The following table lists 10 crystals of space group Cmmm that contain fluorine together with their band gap and formation energy, values that were obtained from PBE+D3(BJ) calculations carried out in GPAW. It should be kept in mind that the mean atomic mass is determined by the formula and is not an outcome of the calculations.

```
crystal   band gap (eV)  mean atomic mass (u)  formation energy (eV/atom)
GaCuF4             0.00                 34.88                       −1.94
NbSbF8             1.92                 36.67                       −2.65
TaPF8              2.48                 36.39                       −2.51
TaBiF8             3.05                 54.19                       −2.73
TaAsF8             2.75                 40.79                       −2.53
GaAuF4             0.25                 57.11                       −1.71
TaSbF8             2.44                 45.47                       −2.66
TiSiN2F2           0.00                 23.66                       −1.55
AlCuF4             0.58                 27.75                       −2.49
SiPbN2F2           0.00                 50.22                       −0.78
```

- In most cases, a crystal whose band gap is larger than that of another has the lower formation energy of the two, though some pairs depart from this pattern.
- TaPF8 runs against this tendency: its band gap of 2.48 eV is larger than that of NbSbF8 (1.92 eV), yet its formation energy, −2.51 eV/atom, is higher than the −2.65 eV/atom found for NbSbF8.
- A further exception is found for TaAsF8 and TaSbF8. Of the two, TaAsF8 has the larger band gap (2.75 eV against 2.44 eV), yet its formation energy of −2.53 eV/atom is higher than the −2.66 eV/atom of TaSbF8.
- The mean band gap is 2.68 eV among the 4 crystals that contain tantalum and 0.46 eV among those that do not.
- No uniform trend in the band gap is found along TaPF8 2.48 eV, TaAsF8 2.75 eV, TaSbF8 2.44 eV, TaBiF8 3.05 eV, even though only one element is exchanged for the next one down its group.

Measured band gaps are, as a rule, larger than those calculated with PBE+D3(BJ).